Crystals of four elements, calculated minimum direct gaps

We ran HSE06 calculations in VASP for 16 crystals of four elements. The table shows the resulting minimum direct gaps. Structure relaxation was done separately, with LDA. Mean atomic masses were not calculated. They were taken from the formulas.

| crystal | minimum direct gap (eV) | mean atomic mass (u) |
|---|---|---|
| BaBiClO2 (Cmcm) | 4.5 | 82.75 |
| Cs2In2Br3F3 (R3m) | 3.7 | 79.22 |
| TiSnPb2O6 (I4/m) | 3.5 | 67.70 |
| Cs2NaBiF6 (Fm-3m) | 6.8 | 61.18 |
| La2LuAlO6 (R-3) | 6.4 | 57.58 |
| Al3SbAsP (Imm2) | 1.9 | 51.43 |
| Ba2ZrTiO6 (Fm-3m) | 4.0 | 50.97 |
| La2YAlO6 (R-3) | 6.3 | 48.97 |
| YScInN3 (P3m1) | 3.2 | 48.45 |
| Zr2HfTiO8 (Pmm2) | 4.5 | 44.73 |
| La2ScAlO6 (R-3) | 6.2 | 44.58 |
| CaTi2PbO6 (I-42m) | 3.2 | 43.90 |
| NaTi2BiO6 (P4mm) | 4.1 | 42.37 |
| YScAlN3 (P3m1) | 2.5 | 33.81 |
| LaScAl2O6 (R32) | 5.7 | 33.38 |
| Na2H2SO (Pm) | 4.8 | 16.01 |

The minimum direct gap ranges from 1.9 eV for Al3SbAsP to 6.8 eV for Cs2NaBiF6. Knowing the minimum direct gap tells little about the mean atomic mass here. Among the entries, 4 contain lanthanum. Their minimum direct gap averages 6.2 eV, while the other crystals average 3.9 eV.